**Table of mean nearest-neighbour distance, density of states near the Fermi level and density for crystals of space group P-6m2 that contain ruthenium**

The table lists the mean nearest-neighbour distance, density of states near the Fermi level and density of 16 crystals of space group P-6m2 that contain ruthenium, calculated with r2SCAN in VASP.

```
crystal  mean nearest-neighbour distance (Å)  DOS within 0.2 eV of the Fermi level (states/eV per atom)  density (g/cm³)
Zr3RuN4                                 2.25                                                       0.50              7.7
NbRuMoC                                 2.28                                                       0.58              9.4
ZrRuN2                                  2.22                                                       0.63              8.3
Ag3Ru7                                  2.65                                                       0.67             11.7
IrRu7                                   2.64                                                       0.75             13.7
AlRu7                                   2.62                                                       0.76             11.2
RhRu7                                   2.64                                                       0.80             12.4
RhRu3                                   2.63                                                       0.82             12.4
RhRu9                                   2.64                                                       0.83             12.4
CoRu7                                   2.61                                                       0.84             12.0
NiRu3                                   2.58                                                       0.92             11.6
Ru3Si2                                  2.42                                                       0.93              8.2
Rh3Ru7                                  2.64                                                       0.98             12.4
Pt3Ru5                                  2.65                                                       1.08             15.9
Fe7Ru                                   2.40                                                       1.10              9.8
NiPtRu2                                 2.57                                                       1.20             14.2
```

The density ranged from 7.7 g/cm³ for Zr3RuN4 to 15.9 g/cm³ for Pt3Ru5. In most cases, a higher density was accompanied by a larger mean nearest-neighbour distance. For NiPtRu2 and Ag3Ru7, the relation was reversed: NiPtRu2 had the higher density (14.2 g/cm³, compared with 11.7 g/cm³), yet its mean nearest-neighbour distance (2.57 Å) was smaller than that of Ag3Ru7 (2.65 Å). The density rose steadily down the group, as shown by the series CoRu7 12.0 g/cm³, RhRu7 12.4 g/cm³, IrRu7 13.7 g/cm³.